**Calculated band gaps for crystals of two elements**

For 17 crystals of two elements, the band gaps were calculated with LDA using GPAW 26.7.0, and the results are given below. All structures used here had first been relaxed with r2SCAN+rVV10. The mean atomic mass was not calculated with the method above. It follows from the chemical formula.

\begin{tabular}{lrr}
\hline
crystal & band gap (eV) & mean atomic mass (u) \\
\hline
TlCl (Cmcm) & 2.0 & 119.91 \\
TlI (rock salt) & 1.9 & 165.64 \\
SeO2 (P2\_12\_12\_1) & 3.4 & 36.99 \\
GeC (P3m1) & 0.0 & 42.32 \\
GeTe (R3m) & 0.5 & 100.11 \\
TlI (CsCl type) & 1.5 & 165.64 \\
SiTe (Cmc2\_1) & 0.3 & 77.84 \\
WO2 (fluorite) & 0.0 & 71.95 \\
SnO (Pbcm) & 1.6 & 67.35 \\
SnTe (Pnma) & 0.1 & 123.16 \\
MoTe2 (CdI2 type) & 0.0 & 117.05 \\
MoO3 (Cmcm) & 0.0 & 35.99 \\
MoO3 (Pnma) & 1.9 & 35.99 \\
Te2C (CdI2 type) & 0.0 & 89.07 \\
SnSe (Pnma) & 0.6 & 98.84 \\
PbTe (P6\_3mc) & 0.0 & 167.40 \\
PbBr2 (P3m1) & 2.3 & 122.34 \\
\hline
\end{tabular}

In this table, the mean atomic mass and the band gap show no clear relation. Grouping the crystals shows that the 6 which contain tellurium reach a mean band gap of 0.1 eV, against 1.4 eV for the others.